# Crystals of space group P4/mmm: minimum direct gap, effective hole mass and effective electron mass

The table lists the minimum direct gap, effective hole mass and effective electron mass of 6 crystals of space group P4/mmm, calculated with AM05 in SIESTA. All structures had been relaxed beforehand with PBE.

```
crystal,minimum direct gap (eV),hole mass (mₑ),electron mass (mₑ)
ZrSnPb2O6,2.23,1.69,0.3
KYTi2O6,2.00,1.41,0.6
LiInBr2,1.63,0.76,0.3
Ba2TiSnO6,1.79,1.13,0.3
Cs2GePbI6,0.85,0.11,0.2
KLiBr2,3.49,2.51,0.4
```

The order by minimum direct gap and the order by effective hole mass agree for every crystal in the table. The effective hole mass ranges from 0.11 mₑ for Cs2GePbI6 to 2.51 mₑ for KLiBr2. Keep in mind that such calculations do not show whether a crystal can be made. Some of the crystals listed exist only on paper.